Table of crystals that contain molybdenum with mean nearest-neighbour distance, density and minimum direct gap

We calculate mean nearest-neighbour distance, density and minimum direct gap for 6 crystals that contain molybdenum with PBEsol+U, running SIESTA, and list the results below. The mean atomic mass is not a calculated result. It follows directly from the formula.

```
crystal          mean nearest-neighbour distance (Å)  mean atomic mass (u)  density (g/cm³)  minimum direct gap (eV)
Li2TiMoO6 (R-3)                                1.936                  25.4            4.176                      2.0
Li2HfMoO6 (R-3)                                1.949                  38.4            5.950                      2.3
Li2MoSnO6 (R-3)                                1.943                  32.5            5.038                      2.5
MgMoO4 (Cmcm)                                  1.824                  30.7            3.863                      3.8
Ta2MoO8 (Cmm2)                                 1.888                  53.3            6.409                      1.4
Nb2MoO8 (Cmm2)                                 1.860                  37.3            4.439                      1.6
```

The density is highest for Ta2MoO8 (6.409 g/cm³) and lowest for MgMoO4 (3.863 g/cm³). The mean atomic mass and the density tend to rise together here: a higher mean atomic mass usually comes with a higher density. MgMoO4 and Li2TiMoO6 do not fit the tendency. With the higher mean atomic mass (30.7 u against 25.4 u), MgMoO4 still has the lower density (3.863 g/cm³ against 4.176 g/cm³). MgMoO4 has heavier atoms than Li2TiMoO6 and still comes out less dense. Its atoms take up 13.20 Å³ each, against 10.09 Å³ in Li2TiMoO6. Since density is mean atomic mass over volume per atom, the extra room decides the comparison.